The minimum optical phonon frequency, maximum zone-centre phonon frequency without LO shift and minimum direct gap of 7 crystals that contain zinc are listed below. They were computed with VASP 6.6.1, using rev-vdW-DF2.

\begin{tabular}{lrrr}
\hline
crystal & min. optical phonon at Γ (cm⁻¹) & max. phonon at Γ, no LO shift (cm⁻¹) & minimum direct gap (eV) \\
\hline
ZnCl2 (CdI2 type) & 125 & 251 & 4.150 \\
MgZnCl4 (P-4m2) & 50 & 405 & 3.978 \\
ZnTe (R-3m) & 25 & 173 & 0.749 \\
CdZnS2 (P-3m1) & -54 & 307 & 1.323 \\
Zn3CdCl8 (R-3m) & 48 & 258 & 3.755 \\
ZnSnO2 (P2\_1/m) & 63 & 565 & 1.474 \\
ZnCdSe2 (P-3m1) & 19 & 189 & 0.874 \\
\hline
\end{tabular}

Of all crystals in the table, ZnCl2 has the largest minimum direct gap, at 4.150 eV. The smallest minimum direct gap belongs to ZnTe, at 0.749 eV. As a tendency, the minimum direct gap is larger in crystals whose minimum optical phonon frequency is higher. This does not hold for every pair.

ZnTe and CdZnS2 go against this tendency. The minimum optical phonon frequency of ZnTe is higher, 25 cm⁻¹ against −54 cm⁻¹. Yet its minimum direct gap is smaller, 0.749 eV against 1.323 eV. The minimum direct gap averages 3.961 eV over the 3 crystals that contain chlorine. Over the rest it averages 1.105 eV. A negative entry in the table marks an imaginary phonon frequency. It indicates that the structure is unstable in this form.